**Mean nearest-neighbour distance and net spin moment per atom of films with (100) faces**

We calculated the mean nearest-neighbour distance and net spin moment per atom of 7 films with (100) faces with PBE, using Quantum ESPRESSO, and collected the results in the table.

```
crystal        crystal structure    film  mean nearest-neighbour distance (Å)  net moment per atom (μB)
TaCrO4(100)                 Cmmm  13.0 Å                               1.9238                      0.48
FeCl2(100)                rutile   5.9 Å                               2.3629                      1.33
MnFeNiPd(100)               Ama2   4.3 Å                               2.4327                      2.13
VO2(100)                  rutile  11.5 Å                               1.8563                      0.33
MnCoB2(100)               Pmn2_1   7.6 Å                               1.9357                      0.52
AlFeF5(100)                 Immm   3.6 Å                               1.8031                      0.57
MnP(100)                    Pnma   7.8 Å                               2.2916                      1.03
```

In most cases a crystal with a larger net spin moment per atom than another also has a larger mean nearest-neighbour distance. An exception is AlFeF5(100): its net spin moment per atom is larger than that of TaCrO4(100) (0.57 μB against 0.48 μB), yet its mean nearest-neighbour distance is smaller (1.8031 Å against 1.9238 Å). MnFeNiPd(100) has the largest mean nearest-neighbour distance, 2.4327 Å, and AlFeF5(100) the smallest, 1.8031 Å.